For 14 crystals that contain titanium, the densities of states near the Fermi level were calculated with PW91. The program used was GPAW 26.7.0. The table below shows the results. The crystal structures were relaxed beforehand with a different method, PBEsol. The mean atomic mass follows from the chemical formula alone, so it is not a calculated result.

| crystal | structure | DOS within 0.2 eV of the Fermi level (states/eV per atom) | mean atomic mass (u) |
|---|---|---|---|
| TiTaAl4 | Amm2 | 0.415 | 56 |
| TiNbGe2 | Cmmm | 0.525 | 72 |
| HfTi2C2N | P-3m1 | 0.242 | 52 |
| Ti3C2F | P-4m2 | 0.863 | 31 |
| Ti3Co2NiSi3 | Amm2 | 0.745 | 45 |
| Ti2WSi6 | C2/m | 0.395 | 50 |
| TiBiO3 | cubic perovskite | 0.461 | 61 |
| ZrTiSi2 | P2_1/m | 0.298 | 49 |
| TiWO5 | Amm2 | 0.077 | 45 |
| Ti3P2S3 | P-62m | 0.286 | 38 |
| Ti3Co5 | Im-3m | 1.414 | 55 |
| Ca3TiAs2C | P-6m2 | 0.557 | 47 |
| TiNbPb2O6 | P4/mmm | 0.234 | 65 |
| Ti2Si3Ge | Amm2 | 0.822 | 42 |

In this table, the mean atomic mass and the density of states near the Fermi level show no clear relation. Among these crystals, the density of states near the Fermi level ranges from 0.077 states/eV per atom for TiWO5 to 1.414 states/eV per atom for Ti3Co5.